## Electron affinity, band gap and ionisation energy in films that contain oxygen

The table below lists 8 films that contain oxygen. For each crystal it gives the electron affinity, band gap and ionisation energy. All values were calculated with PBE in Quantum ESPRESSO 7.5. Before these calculations, the structures were relaxed. The method used for that step was PBEsol.

| crystal | crystal structure | film | electron affinity (eV) | band gap (eV) | ionisation energy (eV) |
|---|---|---|---|---|---|
| SiO2(100) | P4_32_12 | 5.0 Å | 2.8 | 5.763 | 8.52 |
| LiAlO2(001) | P4_12_12 | 7.8 Å | 2.5 | 3.811 | 6.28 |
| Ga2O3(0001) | – | 9 Å, Ga at the surface | 3.9 | 2.947 | 6.88 |
| SnO2(0001) | P3_121 | 8.3 Å | 5.5 | 1.873 | 7.36 |
| AlCoO3(0001) | R-3 | 8.6 Å | 5.5 | 1.375 | 6.85 |
| BaO(110) | rock salt | 9.8 Å | 1.3 | 1.343 | 2.62 |
| YGa3O6(0001) | – | 9 Å, Y at the surface | 1.1 | 1.323 | 2.46 |
| MgZnO2(11-20) | – | 8 Å, Mg at the surface | 3.7 | 0.956 | 4.65 |

Which crystal has the largest band gap? The answer is SiO2(100), with 5.763 eV. The smallest band gap is found for MgZnO2(11-20), with 0.956 eV. The ionisation energy and the band gap tend to move together. Where the ionisation energy is higher, the band gap is usually larger too. A few crystals may not follow this. The trend has exceptions, and SnO2(0001) and LiAlO2(001) are one example. SnO2(0001) has a higher ionisation energy than LiAlO2(001) (7.36 eV versus 6.28 eV). Still, the band gap of SnO2(0001) is smaller (1.873 eV versus 3.811 eV).